**The effective electron mass, layer spacing, ionisation energy and energy above the bulk of sheets that contain indium, as calculated**

The table below gives the effective electron mass, layer spacing, ionisation energy and energy above the bulk of 6 sheets that contain indium, as calculated with PBE+D3(BJ) in GPAW.

\begin{tabular}{lrrrr}
\hline
crystal & electron mass (mₑ) & layer spacing (Å) & ionisation energy (eV) & energy above the bulk (J/m²) \\
\hline
InTe & 0.12 & 8.7151 & 5.058 & 0.303 \\
GaIn3Se4 & 0.15 & 8.2532 & 5.572 & 0.315 \\
GaInSe2 & 0.15 & 8.1587 & 5.559 & 0.307 \\
In4Se3S & 0.17 & 8.3993 & 5.798 & 0.295 \\
InBrO & 0.30 & 8.7032 & 7.166 & 0.226 \\
InTeI & 2.48 & 7.1106 & 5.991 & 0.251 \\
\hline
\end{tabular}

The energy above the bulk and the ionisation energy broadly run in opposite directions: the crystals with a higher energy above the bulk mostly have a lower ionisation energy. This does not hold for GaIn3Se4 and InTe. The energy above the bulk of GaIn3Se4 is higher (0.315 J/m² against 0.303 J/m²), but its ionisation energy is higher, at 5.572 eV against 5.058 eV.